For 16 silicon vacancies in crystals that contain silicon, the outward shift of the neighbours and defect formation energy were calculated with PET-OMAD-S using UPET. The values are given below.

```
crystal	crystal structure	defect	mean outward shift of neighbours (Å)	defect formation energy (eV)
Si4Ge2SnC3	P3m1	Si vacancy (site 3 of 4), cell of 29 atoms	0.68	3.0
NiSi2	fluorite	Si vacancy, cell of 23 atoms	0.06	0.7
W3MoSi8	Immm	Si vacancy (site 2 of 3), cell of 35 atoms	-0.02	2.2
TiCo2NiSi5	Imm2	Si vacancy (next to 3 Co, 1 Ni and 6 Si), cell of 35 atoms	-0.02	2.6
Ti3NbSi4	Pmmm	Si vacancy (next to 4 Si and 8 Ti), cell of 31 atoms	-0.02	2.1
HfTi3Si4	Pm	Si vacancy (site 1 of 4), cell of 31 atoms	-0.03	2.5
Ti3IrSi4	Pm	Si vacancy (site 4 of 4), cell of 31 atoms	-0.04	1.8
Zr2HfTiSi8	Cm	Si vacancy (site 2 of 6), cell of 23 atoms	-0.05	1.2
CaAl2Si2	P-3m1	Si vacancy, +1% biaxial strain in the (0001) plane, cell of 29 atoms	-0.08	1.7
Ta2Si	antifluorite	Si vacancy, cell of 23 atoms	-0.16	2.4
Si3Ge3C	Cm	Si vacancy (site 6 of 6), cell of 27 atoms	-0.36	1.8
Si3Ge5Sn2	R3m	Si vacancy (next to 4 Ge), cell of 29 atoms	-0.39	2.2
Si2Ge5Sn	P3m1	Si vacancy (next to 1 Ge and 3 Sn), cell of 31 atoms	-0.39	1.0
SiGeSn	P3m1	Si vacancy (next to 3 Si and 1 Sn), cell of 23 atoms	-0.47	1.2
SiGeSe2S2	C2	Si vacancy, cell of 29 atoms	-0.49	3.3
Si5GeSnC	Cm	Si vacancy (site 4 of 5), cell of 31 atoms	-0.50	0.8
```

The smallest outward shift of the neighbours is obtained for the Si vacancy in Si5GeSnC (-0.50 Å) and the largest outward shift of the neighbours for the Si vacancy in Si4Ge2SnC3 (0.68 Å). The values of defect formation energy show no clear dependence on outward shift of the neighbours here.

The defect energies refer to neutral defects, with atoms exchanged with the pure elements.